**Calculated density, formation energy and volume per atom of crystals of space group P3m1 that contain carbon**

The density, formation energy and volume per atom of 12 crystals of space group P3m1 that contain carbon were calculated with PBE in VASP 6.6.1 and are listed below.

<table>
<tr><th>crystal</th><th>density (g/cm³)</th><th>formation energy (eV/atom)</th><th>volume per atom (Å³)</th></tr>
<tr><td>Ti3CO8</td><td>1.94</td><td>-2.454</td><td>20.2</td></tr>
<tr><td>Ti3Ta3Al2C4</td><td>8.40</td><td>-0.747</td><td>13.0</td></tr>
<tr><td>Ti3Nb3Al2C4</td><td>5.56</td><td>-0.746</td><td>13.1</td></tr>
<tr><td>Ti3V3Al2C4</td><td>4.68</td><td>-0.712</td><td>11.8</td></tr>
<tr><td>Nb2Mo2CN3</td><td>8.40</td><td>-0.627</td><td>10.7</td></tr>
<tr><td>HfTa4WC6</td><td>14.20</td><td>-0.577</td><td>11.3</td></tr>
<tr><td>TiVC</td><td>5.14</td><td>-0.549</td><td>11.9</td></tr>
<tr><td>TaWMoC3</td><td>12.82</td><td>-0.109</td><td>10.7</td></tr>
<tr><td>VSi2C3</td><td>3.66</td><td>-0.108</td><td>10.8</td></tr>
<tr><td>Si3C</td><td>2.69</td><td>0.286</td><td>14.8</td></tr>
<tr><td>Si4Ge3C</td><td>3.77</td><td>0.293</td><td>18.9</td></tr>
<tr><td>TaGaC2</td><td>8.25</td><td>0.324</td><td>13.8</td></tr>
</table>

- Formation energy: maximum 0.324 eV/atom (TaGaC2), minimum -2.454 eV/atom (Ti3CO8).
- The density does not follow the formation energy in any clear way.
- Average formation energy of the 5 crystals that contain titanium: -1.042 eV/atom. Of the others: -0.074 eV/atom.

PBE usually gives volumes slightly larger than measured, and so densities slightly too low.